Calculations with PBEsol in VASP give the mean nearest-neighbour distance and density of states near the Fermi level of the 10 crystals of four elements shown in the table.

```
crystal	mean nearest-neighbour distance (Å)	DOS within 0.2 eV of the Fermi level (states/eV per atom)
CsKSnN2 (P-4m2)	2.58	0.8
Mn4PbTe4Se (R3m)	2.67	0.6
MnSnPN (P3m1)	2.04	0.5
Ca2RuSnO6 (I4/m)	2.07	0.5
Sc2RuBiO6 (R3)	2.06	0.5
Ti3VAl2C2 (P3m1)	2.25	0.4
Al2Cd4AuIr (R3m)	2.70	0.4
HfTiCrN3 (I4mm)	2.03	0.4
ZnHgSeO (P3m1)	2.23	0.3
YAuSeO (R3m)	2.38	0.2
```

CsKSnN2 has the highest density of states near the Fermi level in the table, at 0.8 states/eV per atom, and YAuSeO the lowest, at 0.2 states/eV per atom. Across the table, mean nearest-neighbour distance does not follow density of states near the Fermi level in any evident way. For the 3 crystals that contain tin, the mean density of states near the Fermi level is 0.6 states/eV per atom, against 0.4 states/eV per atom for the others.